This report covers 11 crystals of space group Fm-3m that contain oxygen. Their densities of states near the Fermi level were obtained from PBE calculations carried out with CP2K 2026.2. Before these calculations, the structures had already been relaxed with PBEsol. The mean atomic mass in the table is not a result of the calculations but follows directly from the formula.

```
crystal    DOS within 0.2 eV of the Fermi level (states/eV per atom)  mean atomic mass (u)
LaYTi2O6                                                        0.35                 41.95
Sr2CuSbO6                                                       0.19                 45.65
ZrV2PbO6                                                        0.62                 49.63
SrRu2SnO6                                                       1.07                 50.45
Sr2TiReO6                                                       0.41                 50.53
La2ScRuO6                                                       0.32                 51.98
Ca2ReWO6                                                        0.30                 54.62
Sr2ReWO6                                                        0.31                 64.13
Ba2ReWO6                                                        0.34                 74.07
HfNbPb2O6                                                       0.40                 78.18
ReWPb2O6                                                        0.32                 88.04
```

In the density of states near the Fermi level column the two ends are SrRu2SnO6 and Sr2CuSbO6: SrRu2SnO6 has the highest density of states near the Fermi level with 1.07 states/eV per atom, and Sr2CuSbO6 the lowest density of states near the Fermi level with 0.19 states/eV per atom. For this set of crystals there is no obvious connection between the mean atomic mass and the density of states near the Fermi level. With nearly equal mean atomic mass (50.45 u and 50.53 u), SrRu2SnO6 and Sr2TiReO6 still end up with quite different values of the density of states near the Fermi level, 1.07 states/eV per atom and 0.41 states/eV per atom.

Whether a given crystal can be made is outside what these calculations reveal, and a few of those listed exist only on paper.